# Crystals that contain barium and their calculated band gaps

Calculations with HSE06 in the unnamed code supply the band gaps of 14 crystals that contain barium, and these values make up the table below. Before these calculations, the structures were relaxed with a different method, PBEsol. The column of mean atomic masses is derived from the formulas and not from the calculations.

```
crystal              band gap (eV)  mean atomic mass (u)
Ba2ZnH6 (I4/mmm)               2.7                 38.45
Ba2TiRuO6 (P4/mmm)             0.0                 51.96
Ba2VSbO6 (Pm)                  0.0                 54.34
BaSrZrHfO6 (P4/nmm)            4.9                 59.07
Ba2HfTiO6 (P4/mmm)             3.3                 59.70
BaZr2PbO6 (P4/mmm)             4.6                 62.30
BaCaHf2O6 (P4/mmm)             5.3                 63.04
Ba3ZrHf2O9 (P-3m1)             5.0                 66.95
Ba2TaSbO6 (P4/mmm)             0.0                 67.34
BaSn2PbO6 (P4/mmm)             2.9                 67.79
Ba2HfPbO6 (P4/mmm)             1.5                 75.63
BaCo2Ge2 (I4/mmm)              0.0                 80.09
BaHgO2 (R-3m)                  3.9                 92.48
BaMn2Sn2 (I4/mmm)              0.0                 96.93
```

The mean band gap is 4.8 eV among the 3 crystals that contain zirconium and 1.8 eV among the rest. In this table, the band gap and the mean atomic mass show no clear relation to each other.